We start from a table of 8 crystals of four elements. The columns give the maximum atomic spin moment, density of states near the Fermi level and degree of spin polarisation near the Fermi level, which were obtained from WC calculations run in SIESTA 5.4.2. All crystal structures were first relaxed with LDA, and the calculations were then done on those structures.

| crystal | structure | max. spin moment of an atom (μB) | DOS within 0.2 eV of the Fermi level (states/eV per atom) | degree of spin polarisation (%) |
|---|---|---|---|---|
| AuRuC2O6 | R-3 | 0.511 | 0.5 | 63.8 |
| BaSrRu2O6 | Imm2 | 1.059 | 0.5 | 6.2 |
| VAuC2O6 | R-3 | 1.848 | 0.5 | 100.0 |
| La2TiVO6 | Fm-3m | 1.232 | 0.4 | 24.6 |
| La2TiMnO6 | Fm-3m | 1.269 | 0.3 | 93.8 |
| MnCoNi3Pt3 | P-4m2 | 3.060 | 1.3 | 52.0 |
| La2CoAuSb4 | P-4m2 | 1.490 | 0.6 | 41.4 |
| La2MnRuO6 | Fm-3m | 2.531 | 0.3 | 21.2 |

The 4 crystals that contain lanthanum have a mean density of states near the Fermi level of 0.4 states/eV per atom. For the others, the mean is 0.7 states/eV per atom. There is no obvious tendency linking density of states near the Fermi level and maximum atomic spin moment among these crystals.